## Point defects in crystals that contain carbon: substitution energy, change in volume per atom, density of states near the Fermi level and distance to the site's neighbours

For 14 point defects in crystals that contain carbon, we calculated substitution energy, change in volume per atom, density of states near the Fermi level and distance to the site's neighbours with r2SCAN, using the unnamed plane-wave code. The results are given in the following table.

\begin{tabular}{lrrrrrr}
\hline
crystal & crystal structure & defect & substitution energy (eV) & change in volume (\%) & DOS within 0.4 eV of the Fermi level (states/eV per atom) & mean distance to neighbours (Å) \\
\hline
Sc2C & CdI2 type & Si-doped, cell of 27 atoms & 1.95 & 4.20 & 0.77 & 2.54 \\
Zr2Ta5C7 & R-3m & P-doped, cell of 42 atoms & 1.55 & 2.32 & 0.28 & 2.47 \\
Zr5Sn2C3 & R-3m & S-doped, cell of 30 atoms & -0.39 & 1.91 & 0.36 & 2.50 \\
Nb4WCN4 & P3m1 & S-doped, cell of 40 atoms & -0.15 & 1.84 & 0.16 & 2.34 \\
SiGe6C & P3m1 & In-doped, cell of 32 atoms & 0.96 & 1.38 & 0.12 & 2.53 \\
Th3B2C3 & P2/m & Ga-doped, cell of 32 atoms & 1.04 & 1.37 & 0.35 & 1.92 \\
TaWC & P3m1 & B-doped, cell of 27 atoms & -0.06 & 0.45 & 0.33 & 2.18 \\
W2C & P-31m & Mo-doped, cell of 27 atoms & -0.24 & -0.01 & 0.53 & 2.12 \\
ScTaC2 & R-3m & N-doped, cell of 28 atoms & -2.23 & -0.50 & 0.13 & 2.27 \\
Nb2GaC & P6\_3/mmc & Si-doped, cell of 32 atoms & 0.12 & -0.52 & 0.39 & 2.96 \\
Zr3NbC2N2 & R-3m & Mo-doped, cell of 32 atoms & 1.48 & -0.56 & 0.30 & 2.26 \\
HfNbCN & R3m & W-doped, cell of 28 atoms & 1.92 & -0.57 & 0.31 & 2.23 \\
Ti2GaC & P6\_3/mmc & Si-doped, cell of 32 atoms & -0.15 & -0.68 & 0.34 & 2.92 \\
Zr3HfC4 & Pm-3m & Ti-doped, cell of 32 atoms & 0.52 & -1.31 & 0.13 & 2.29 \\
\hline
\end{tabular}

Among these crystals, Si-doped Sc2C has the highest density of states near the Fermi level (0.77 states/eV per atom), while In-doped SiGe6C has the lowest (0.12 states/eV per atom). For these crystals, knowing the change in volume per atom says little about the density of states near the Fermi level. All defects considered are neutral. Their energies are given for atoms exchanged with the pure elements.